## Mean nearest-neighbour distance, minimum direct gap and density of crystals that contain sulfur

This table holds calculated mean nearest-neighbour distance, minimum direct gap and density for 10 crystals that contain sulfur. The method was vdW-DF3-opt1, run in Quantum ESPRESSO 7.5. Bear in mind that the mean atomic mass is not a computed value. The formula fixes it.

```
crystal,structure,mean nearest-neighbour distance (Å),minimum direct gap (eV),mean atomic mass (u),density (g/cm³)
ZnS,P6_3mc,2.32,2.035,48.7,4.19
ZnS,zinc blende,2.32,2.006,48.7,4.19
Mg3ZnS4,P-43m,2.38,2.869,33.3,2.55
ZnCd3S4,P-43m,2.41,1.095,66.4,4.69
AgGaS2,R3m,2.43,0.709,60.4,5.33
AgGaS2,P3m1,2.44,1.007,60.4,5.38
Zr2PtS6,P-31m,2.46,1.222,63.3,4.92
Cd2HgS3,P3m1,2.54,0.270,86.9,5.72
SnS2,CdI2 type,2.59,1.438,60.9,4.46
CdSn4S5,I4,2.76,0.276,74.8,5.27
```

On the whole, a crystal with a larger mean nearest-neighbour distance also has a higher mean atomic mass. This is a tendency, not a law. AgGaS2 (P3m1) and ZnCd3S4 break the pattern. With 2.44 Å against 2.41 Å, AgGaS2 (P3m1) has the larger mean nearest-neighbour distance. Its mean atomic mass of 60.4 u is lower than the 66.4 u of ZnCd3S4.